**Table: effective hole mass and band gap for crystals that contain oxygen**

All values below come from TPSS calculations in VASP and give the effective hole mass and band gap of 6 crystals that contain oxygen.

```
crystal    structure  hole mass (mₑ)  band gap (eV)
ZnO         wurtzite           0.419          0.774
MgSn2TeO6      Fm-3m           0.544          2.111
YNbO4           P2_1           1.908          2.480
Sr2ZrHfO6       I4/m           2.313          3.955
MgCO3           R-3c           3.216          5.230
GeO2            Pbca           4.574          2.204
```

Across the table, effective hole masses and band gaps mostly rise together. Compare GeO2 with Sr2ZrHfO6: the effective hole mass of GeO2 is larger at 4.574 mₑ (against 2.313 mₑ), but its band gap of 2.204 eV is smaller than the 3.955 eV of Sr2ZrHfO6.